### Calculated density of states near the Fermi level, substitution energy and distance to the site's neighbours of vanadium-doped crystals that contain sulfur

In the table that follows, 9 vanadium-doped crystals that contain sulfur are listed together with their density of states near the Fermi level, substitution energy and distance to the site's neighbours. These values were not measured but calculated, with PBE+D3(BJ) in VASP.

| crystal | crystal structure | defect | DOS within 0.4 eV of the Fermi level (states/eV per atom) | substitution energy (eV) | mean distance to neighbours (Å) |
|---|---|---|---|---|---|
| TaMoTe2S2 | P-6m2 | V-doped, cell of 24 atoms | 0.52 | 0.055 | 2.7236 |
| NbWSe2S2 | P-6m2 | V-doped, cell of 24 atoms | 0.36 | 0.334 | 2.4971 |
| ZrWS4 | P-6m2 | V-doped, cell of 24 atoms | 0.25 | 1.188 | 2.3747 |
| TaMoS4 | P-6m2 | V-doped, cell of 24 atoms | 0.31 | 0.178 | 2.3824 |
| WSnSe2S2 | P3m1 | V-doped, cell of 24 atoms | 0.28 | −0.545 | 2.4799 |
| NbMoS4 | P-6m2 | V-doped, cell of 24 atoms | 0.35 | 0.500 | 2.3733 |
| ZrMoS4 | P-6m2 | V-doped, cell of 24 atoms | 0.25 | 1.209 | 2.3745 |
| TaWS4 | P-6m2 | V-doped, cell of 24 atoms | 0.32 | 0.478 | 2.3821 |
| TaWSeS3 | P3m1 | V-doped, cell of 24 atoms | 0.32 | 0.277 | 2.3897 |

Where the distance to the site's neighbours was larger, the substitution energy was mostly lower. One exception was V-doped NbWSe2S2: its distance to the site's neighbours was larger than that of V-doped TaMoS4 (2.4971 Å against 2.3824 Å), yet its substitution energy, 0.334 eV, was higher than the 0.178 eV of V-doped TaMoS4.

Of all the crystals listed, V-doped ZrMoS4 had the highest substitution energy and V-doped WSnSe2S2 the lowest. For V-doped NbMoS4 and V-doped ZrMoS4, the distance to the site's neighbours was almost the same (2.3733 Å and 2.3745 Å), while the substitution energy was not (0.500 eV and 1.209 eV). Splitting the table into the 3 crystals that contain selenium and the rest gave mean values of the substitution energy of 0.022 eV and 0.601 eV, respectively.

The defect energies referred to neutral defects and to atoms exchanged with the pure elements.